Table of band gap, volume per atom, density and minimum optical phonon frequency, crystals that contain cadmium

Calculations with PBEsol in SIESTA gave the band gap, volume per atom, density and minimum optical phonon frequency shown here. The set covers 8 crystals that contain cadmium.

| crystal | band gap (eV) | volume per atom (Å³) | density (g/cm³) | min. optical phonon at Γ (cm⁻¹) |
|---|---|---|---|---|
| Sr2CdFeO4 (I4/mmm) | 0.0 | 14.1 | 6.0 | -32.69 |
| Li6ZnCd (R-3m) | 0.0 | 16.1 | 2.8 | 67.37 |
| CdP2 (Pna2_1) | 1.4 | 22.7 | 4.3 | 55.07 |
| TiCdAsP (R3m) | 0.6 | 24.3 | 4.6 | 51.18 |
| Cd2TeSe (P4/mmm) | 0.0 | 24.9 | 7.2 | 17.90 |
| CdCu2SiTe4 (I-42m) | 0.3 | 27.5 | 5.9 | 35.82 |
| CdCu2SnTe4 (I-42m) | 0.0 | 29.7 | 6.1 | 40.04 |
| Sr5AlCd4 (P4/mmm) | 0.0 | 30.1 | 5.1 | 33.92 |

A higher minimum optical phonon frequency usually goes with a lower density in this table. Compare CdCu2SnTe4 and Sr5AlCd4. CdCu2SnTe4 has the higher minimum optical phonon frequency, 40.04 cm⁻¹ against 33.92 cm⁻¹. Its density, 6.1 g/cm³, is still higher than the 5.1 g/cm³ of Sr5AlCd4. Where a frequency below is negative, it is imaginary. In that case the structure does not hold in this form.